# Mean nearest-neighbour distance, density and minimum direct gap across a set of crystals that contain oxygen

We have now calculated the mean nearest-neighbour distance, density and minimum direct gap for 17 crystals that contain oxygen, using RPBE in SIESTA, and the results are collected in the table. Unlike the other columns, the mean atomic mass comes straight from the formula rather than from the calculations.

| crystal | mean nearest-neighbour distance (Å) | density (g/cm³) | mean atomic mass (u) | minimum direct gap (eV) |
|---|---|---|---|---|
| In2CdO4 (spinel) | 2.2496 | 6.369 | 58 | 0.9 |
| WO3 (ReO3 type) | 1.9210 | 6.788 | 58 | 1.6 |
| ZnCdO2 (P3m1) | 2.0602 | 5.899 | 52 | 0.2 |
| W2MoO9 (Cmmm) | 1.9218 | 5.433 | 51 | 0.9 |
| RbLaZr2O6 (P4/mmm) | 2.2629 | 5.636 | 50 | 3.2 |
| LaAlO3 (cubic perovskite) | 2.0766 | 6.295 | 43 | 3.7 |
| Sr2ZrTiO6 (P4/mmm) | 2.1693 | 4.974 | 41 | 2.1 |
| HfSi2SnO8 (Immm) | 1.8729 | 6.282 | 40 | 1.8 |
| Li2TaNbO6 (R3) | 1.9526 | 5.671 | 38 | 3.5 |
| GeO2 (P6_222) | 1.7893 | 3.325 | 35 | 2.5 |
| HfTiSi2O8 (Immm) | 1.8654 | 5.639 | 34 | 1.3 |
| ScAlCu2O4 (P-3m1) | 1.9313 | 4.561 | 33 | 2.2 |
| MgZnO2 (Pmc2_1) | 2.0160 | 3.956 | 30 | 2.1 |
| Ti2GeO6 (C2) | 1.8057 | 2.680 | 29 | 3.6 |
| SiGeO4 (F-43m) | 1.6529 | 2.288 | 27 | 3.6 |
| TiSi2O6 (C2) | 1.6665 | 2.466 | 22 | 4.2 |
| SiO2 (P3_121) | 1.6409 | 2.535 | 20 | 6.0 |

- On the whole, the mean atomic mass follows the density upward, although some crystals may not fit the trend.
- A case that breaks the pattern is HfSi2SnO8 next to W2MoO9. Its density is higher, 6.282 g/cm³ compared with 5.433 g/cm³, and still its mean atomic mass is lower, 40 u compared with 51 u.
- W2MoO9 ends up less dense than HfSi2SnO8 despite its heavier atoms, because its volume per atom is 15.475 Å³ while that of HfSi2SnO8 is 10.604 Å³. The extra room per atom is enough to account for it.
- The density ranges from 2.288 g/cm³ for SiGeO4 up to 6.788 g/cm³ for WO3.
- In2CdO4 and HfSi2SnO8 have almost the same density (6.369 g/cm³ and 6.282 g/cm³), but their mean atomic mass differs clearly, 58 u against 40 u.
- Splitting the table, we find a mean density of 2.764 g/cm³ for the 3 crystals that contain germanium and 5.179 g/cm³ for the others.

With RPBE, volumes usually come out slightly large, so the densities here are likely a bit low.